Crystals that contain tantalum and their densities of states near the Fermi level

For 8 crystals that contain tantalum, the densities of states near the Fermi level given below were obtained from LAK calculations carried out in VASP. All values refer to crystal structures that had been relaxed with PBE+D3(BJ) in an earlier step. No calculation is needed for the mean atomic mass, which follows from the composition given by the formula.

```
crystal    structure  mean atomic mass (u)  DOS within 0.2 eV of the Fermi level (states/eV per atom)
HfTaSe4         P2/m                112.55                                                       0.32
TaWSe3S         P3m1                105.63                                                       0.40
HfTaSe4        P-6m2                112.55                                                       0.40
TaMoSe4        P-6m2                 98.80                                                       0.40
TaNbS4         P-6m2                 67.02                                                       0.78
TaWSe4         P-6m2                113.45                                                       0.40
TaMoSe2S2      P-6m2                 83.16                                                       0.42
TaAlS4         P-6m2                 56.03                                                       0.87
```

Density of states near the Fermi level and mean atomic mass are negatively correlated in this set: crystals whose density of states near the Fermi level is higher mostly have a lower mean atomic mass. TaWSe4 and HfTaSe4 (P2/m) run counter to this tendency. With 0.40 states/eV per atom, TaWSe4 has a higher density of states near the Fermi level than HfTaSe4 (P2/m) with 0.32 states/eV per atom, but a higher mean atomic mass: 113.45 u compared with 112.55 u.

No crystal in the table exceeds the density of states near the Fermi level of TaAlS4 (0.87 states/eV per atom), and none falls below that of HfTaSe4 (P2/m) (0.32 states/eV per atom). Averaged over the 4 crystals that contain sulfur, the density of states near the Fermi level is 0.62 states/eV per atom. For the remaining crystals the mean is 0.38 states/eV per atom.